# Crystals that contain oxygen: effective hole mass and band gap

Here are 15 crystals that contain oxygen. We calculated their effective hole mass and band gap with rev-vdW-DF2, using Quantum ESPRESSO.

| crystal | structure | hole mass (mₑ) | band gap (eV) |
|---|---|---|---|
| CdMoTeO6 | P-42_1m | 1.801 | 2.975 |
| Ge3SnO6 | R3 | 1.197 | 2.964 |
| BaO | rock salt | 1.021 | 1.975 |
| MgTi2GeO6 | R3 | 6.970 | 1.710 |
| Hg2WO4 | C2/c | 0.578 | 1.609 |
| WMo3O12 | Cm | 1.795 | 1.544 |
| VInPb2O6 | Pmm2 | 0.667 | 1.298 |
| TaSn2SbO6 | Amm2 | 0.656 | 1.270 |
| WSi2GeO8 | I-42m | 0.671 | 1.247 |
| ZnSn3O4 | R3m | 1.549 | 1.212 |
| Sn8TeO7 | Cm | 0.895 | 1.015 |
| TaPb2SbO6 | Pmm2 | 1.255 | 0.611 |
| Ni3PtO8 | P-3m1 | 2.920 | 0.556 |
| WMoO4 | P-3m1 | 0.530 | 0.399 |
| TiZnPbO4 | I4mm | 1.016 | 0.299 |

What about the band gap and the effective hole mass? In this table I don't see a clear link between them. Which crystal has the largest effective hole mass? That's MgTi2GeO6, at 6.970 mₑ. The smallest belongs to WMoO4, at 0.530 mₑ. There are 3 crystals here that contain germanium. On average their effective hole mass is 2.946 mₑ, against 1.224 mₑ for the remaining ones.